## Calculated change in volume per atom and distance to the site's neighbours for point defects in crystals that contain carbon

Here are 8 point defects in crystals that contain carbon with their change in volume per atom and distance to the site's neighbours, calculated with r2SCAN using the unnamed plane-wave code.

| crystal | crystal structure | defect | change in volume (%) | mean distance to neighbours (Å) |
|---|---|---|---|---|
| Sc2C | CdI2 type | P-doped, cell of 27 atoms | 3.04 | 2.50 |
| Zr2W2C3 | R3m | B-doped, cell of 28 atoms | 0.63 | 2.28 |
| TaNbC2 | C2/m | 12.5% Mo | -0.39 | 2.25 |
| Hf4TiC5 | R-3m | Mn-doped, cell of 30 atoms | -1.64 | 2.24 |
| CuBC4N4 | P-43m | Ag-doped, cell of 40 atoms | 4.65 | 2.22 |
| NbW2Mo2C5 | P3m1 | Mn-doped, cell of 40 atoms | -1.03 | 2.15 |
| NbWSi2C4 | P3m1 | B-doped, cell of 32 atoms | 0.91 | 2.09 |
| SiC | R3m | 3.57% Se | 1.21 | 2.05 |

For these crystals, the distance to the site's neighbours does not follow the change in volume per atom in any obvious way. In terms of distance to the site's neighbours, the range runs from 2.05 Å for SiC with 3.57% Se up to 2.50 Å for P-doped Sc2C.